# Computed density of states near the Fermi level, formation energy and band gap of crystals that contain gallium

The table lists density of states near the Fermi level, formation energy and band gap for 12 crystals that contain gallium. All values were calculated with PBEsol in Quantum ESPRESSO. Calculations of this kind do not show whether all of these crystals can be made. Some of them exist only on paper.

| crystal | structure | DOS within 0.2 eV of the Fermi level (states/eV per atom) | formation energy (eV/atom) | band gap (eV) |
|---|---|---|---|---|
| GaAuO2 | P6_3/mmc | 0.1 | -1.2238 | 0.0 |
| Ti2GaC | P6_3/mmc | 0.3 | -0.8454 | 0.0 |
| Zr3Ga2 | P4/mbm | 1.1 | -0.5897 | 0.0 |
| GaNi | CsCl type | 0.4 | -0.4072 | 0.0 |
| Li3GaIn | R3m | 0.2 | -0.3252 | 0.0 |
| Mn4Ga5Ni | P4/mmm | 0.5 | -0.1982 | 0.0 |
| Ga4InAs2N3 | R3m | 0.1 | -0.1198 | 0.0 |
| Ga4InSb4As | R3m | 0.1 | -0.1083 | 0.0 |
| Sr3Ga | Fm-3m | 0.8 | -0.0094 | 0.0 |
| GaIn | CsCl type | 0.4 | 0.0499 | 0.0 |
| GaIn3Sb3N | Amm2 | 0.3 | 0.0903 | 0.0 |
| GaSb2AsP2 | I-4m2 | 0.2 | 0.1503 | 0.0 |

The band gap does not follow the formation energy in any clear way here. Split the table by whether the crystals contain antimony. The 3 that do have a mean formation energy of 0.0441 eV/atom. The others have a mean of -0.4076 eV/atom. Of the crystals in the table, GaSb2AsP2 has the highest formation energy, at 0.1503 eV/atom. The lowest formation energy belongs to GaAuO2, at -1.2238 eV/atom.